**Exercise: comparing densities of states near the Fermi level across crystals of space group I4/mmm**

For this exercise, 15 crystals of space group I4/mmm were calculated with rev-vdW-DF2 in VASP, and the table gives their densities of states near the Fermi level. The atomic positions and cell shapes come from an earlier relaxation with r2SCAN. The mean atomic mass is not a result of the calculations. It follows directly from the chemical formula.

\begin{tabular}{lrr}
\hline
crystal & DOS within 0.2 eV of the Fermi level (states/eV per atom) & mean atomic mass (u) \\
\hline
CsO2 & 2.3 & 54.97 \\
Sr2AlO4 & 1.1 & 38.03 \\
FeCo4Ni4 & 1.0 & 58.48 \\
NiAuSn & 0.7 & 124.79 \\
Al3Fe4 & 0.6 & 43.48 \\
InNi4Sn2Sb & 0.6 & 88.60 \\
W3As4 & 0.6 & 121.60 \\
Nb2MoCN2 & 0.5 & 53.63 \\
YRu2Si2 & 0.5 & 69.44 \\
Al4CoNiRu2 & 0.5 & 53.46 \\
TiNb2CN2 & 0.4 & 45.62 \\
V2O5 & 0.3 & 25.98 \\
NaGa4 & 0.2 & 60.38 \\
NbAl3 & 0.2 & 43.46 \\
Hf2TiC3 & 0.1 & 73.48 \\
\hline
\end{tabular}

- The density of states near the Fermi level ranges from 0.1 states/eV per atom for Hf2TiC3 up to 2.3 states/eV per atom for CsO2.
- Comparing the mean atomic mass and the density of states near the Fermi level column, we find no clear trend between them.
- Of the crystals in the table, 3 contain oxygen. Their mean density of states near the Fermi level is 1.2 states/eV per atom, compared with 0.5 states/eV per atom for all the others.

Calculations of this kind do not tell us whether all of these crystals can be made. Some of them exist only on paper.